We calculated the density of states near the Fermi level and Fermi velocity for 11 crystals of two elements with revPBE in Elk 10.4.9, and the results are listed below. Keep in mind that the structures were first relaxed with PBE, and only then were the values calculated with another method. The mean atomic mass in the table is not a result of the calculations. It follows directly from the chemical formula.

```
crystal             DOS within 0.2 eV of the Fermi level (states/eV per atom)  mean Fermi velocity (×10⁵ m/s)  mean atomic mass (u)
SiC (WC type)                                                           0.284                          10.808                 20.05
VB2 (P6/mmm)                                                            0.412                           4.829                 24.19
NbC (rock salt)                                                         0.372                           8.023                 52.46
NbN (rock salt)                                                         0.464                           8.366                 53.46
TiCu (WC type)                                                          1.173                           2.738                 55.71
YMg (CsCl type)                                                         1.275                           3.094                 56.61
GeSn (I-4m2)                                                            0.454                          12.080                 95.67
WMo2 (I4/mmm)                                                           0.557                           6.837                125.25
ScIr3 (Cu3Au type)                                                      1.053                           3.982                155.40
InHg (R-3m)                                                             0.442                          11.871                157.70
Re2W (I4/mmm)                                                           0.858                           6.417                185.42
```

Of all the crystals in the table, GeSn has the highest Fermi velocity, 12.080 ×10⁵ m/s, and TiCu has the lowest, 2.738 ×10⁵ m/s. The Fermi velocity and the density of states near the Fermi level tend to move in opposite directions: where the Fermi velocity is higher, the density of states near the Fermi level is mostly lower. Here is one case that does not fit: the Fermi velocity is 8.366 ×10⁵ m/s for NbN and 4.829 ×10⁵ m/s for VB2, while the density of states near the Fermi level is 0.464 states/eV per atom for NbN and 0.412 states/eV per atom for VB2, so NbN has the higher density of states near the Fermi level of the two.